# Table of maximum atomic spin moment and gap between filled and empty levels, point defects in crystals that contain mercury

All values below are calculated results, not measurements: maximum atomic spin moment and gap between filled and empty levels of 10 point defects in crystals that contain mercury, obtained with HSE06 using VASP. Geometries come from an earlier relaxation with PBE.

| crystal | crystal structure | defect | max. spin moment of an atom (μB) | gap between filled and empty levels (eV) |
|---|---|---|---|---|
| ZnCd2HgSe4 | Cm | Cu-doped, cell of 32 atoms | 0.2 | 0.00 |
| Ga2HgSe4 | I-4 | 25% Ti | 0.9 | 0.80 |
| ZnHgTeSe | R3m | Ga-doped, cell of 28 atoms | 0.1 | 0.08 |
| CdHgS2 | Cm | Cu-doped, cell of 36 atoms | 0.4 | 0.53 |
| HgCdTe2 | R3m | Te-on-Cd antisite, cell of 28 atoms | 0.0 | 0.53 |
| Cd5HgTe4Se2 | P3m1 | Bi-doped, cell of 36 atoms | 0.3 | 0.31 |
| ZnCdHgS3 | P3m1 | Mn-doped, +2% biaxial strain in the (0001) plane, cell of 24 atoms | 4.5 | 1.43 |
| Cd2HgSeS2 | P3m1 | Mn-doped, cell of 24 atoms | 4.5 | 0.90 |
| HgZnTe2 | P-4m2 | 5% Bi | 0.2 | 0.11 |
| CuAgHgI4 | P222 | In-doped, cell of 28 atoms | 0.2 | 0.22 |

In most cases, the crystal with the larger maximum atomic spin moment also has the larger gap between filled and empty levels. Compare Cu-doped ZnCd2HgSe4 with the Te-on-Cd antisite in HgCdTe2: maximum atomic spin moment 0.2 μB against 0.0 μB, so Cu-doped ZnCd2HgSe4 has the larger maximum atomic spin moment. Its gap between filled and empty levels, 0.00 eV, is still smaller than the 0.53 eV of the Te-on-Cd antisite in HgCdTe2. 3 of the crystals contain sulfur. Their mean gap between filled and empty levels is 0.95 eV, compared with 0.29 eV for the rest.